Here you find calculated mean nearest-neighbour distance and surface energy for 12 films that contain zirconium. The method is rigid-ion Morse, and the program is LAMMPS.

```
crystal         crystal structure    film  mean nearest-neighbour distance (Å)  surface energy (J/m²)
ZrSiO4(001)                I4_1/a   5.2 Å                               1.7126                  1.678
ZrGeO4(010)                P2_1/c   7.0 Å                               1.8312                  2.205
Zr2SiSnO8(100)              I-4m2   3.4 Å                               1.8349                  1.663
ZrGe2O6(11-20)              P-31m   9.8 Å                               1.8612                  2.122
ZrTi3O8(010)                 Cmmm  10.0 Å                               1.9208                  1.852
ZrTiO4(001)                  C2/m  14.5 Å                               1.9438                  1.782
Li2MgZrO4(100)              I-4m2   4.2 Å                               2.0556                  1.315
ZrO2(110)                  P2_1/c   7.3 Å                               2.0848                  2.345
CaZrO3(100)                  Pnma  11.6 Å                               2.1289                  2.058
Sr2ZrSnO6(100)               I4/m  11.6 Å                               2.1315                  1.765
BaSrZr2O6(100)              I-42m   5.9 Å                               2.1518                  1.780
Ba2ZrO4(100)               I4/mmm   6.3 Å                               2.2632                  1.207
```

We find no clear link between surface energy and mean nearest-neighbour distance in this data. The mean nearest-neighbour distance spans from 1.7126 Å for ZrSiO4(001) to 2.2632 Å for Ba2ZrO4(100).